# Crystals of three elements compared by formation energy, maximum zone-centre phonon frequency without LO shift, mean nearest-neighbour distance and bulk modulus

UPET calculations at the PET-OMat-S level gave the formation energy, maximum zone-centre phonon frequency without LO shift, mean nearest-neighbour distance and bulk modulus of 14 crystals of three elements shown in the table.

| crystal | structure | formation energy (eV/atom) | max. phonon at Γ, no LO shift (cm⁻¹) | mean nearest-neighbour distance (Å) | bulk modulus (GPa) |
|---|---|---|---|---|---|
| ZrWTe8 | P422 | -0.278 | 200.5 | 2.88 | 24.8 |
| Mg2SbBr | P-6m2 | -0.682 | 232.4 | 2.87 | 33.1 |
| Zr4Sb5P3 | Pm | -0.586 | 328.4 | 2.81 | 76.3 |
| GeSnPb | Imm2 | 0.166 | 196.1 | 2.76 | 36.1 |
| MgSnS2 | Pmmm | -0.863 | 303.7 | 2.69 | 61.5 |
| AlGa5Sb6 | Pm | -0.142 | 309.7 | 2.69 | 46.6 |
| CdNiSb4 | P2_1/c | -0.012 | 228.0 | 2.62 | 64.2 |
| MnTeSe | P2_1/c | -0.221 | 318.2 | 2.47 | 95.5 |
| FeCo3Ni2 | P3m1 | 0.011 | 291.2 | 2.47 | 144.9 |
| GePb3C2 | Cm | 1.134 | 451.8 | 2.41 | 58.1 |
| Mn3RuS8 | R-3 | -0.519 | 402.4 | 2.27 | 213.9 |
| VNCl | Cmmm | -0.665 | 762.7 | 2.07 | 119.1 |
| YAlN2 | R3m | -1.220 | 689.7 | 2.00 | 127.4 |
| SrAsH | R3m | -0.722 | 1905.0 | 1.97 | 32.9 |

SrAsH has the highest maximum zone-centre phonon frequency without LO shift (1905.0 cm⁻¹) and GeSnPb the lowest (196.1 cm⁻¹). The mean nearest-neighbour distance and the maximum zone-centre phonon frequency without LO shift tend to change in opposite directions: crystals with a larger mean nearest-neighbour distance mostly have a lower maximum zone-centre phonon frequency without LO shift. Zr4Sb5P3 has a larger mean nearest-neighbour distance than CdNiSb4 (2.81 Å against 2.62 Å), but its maximum zone-centre phonon frequency without LO shift is higher (328.4 cm⁻¹ against 228.0 cm⁻¹). YAlN2 and SrAsH have nearly the same mean nearest-neighbour distance (2.00 Å and 1.97 Å) but clearly different maximum zone-centre phonon frequencies without LO shift (689.7 cm⁻¹ and 1905.0 cm⁻¹).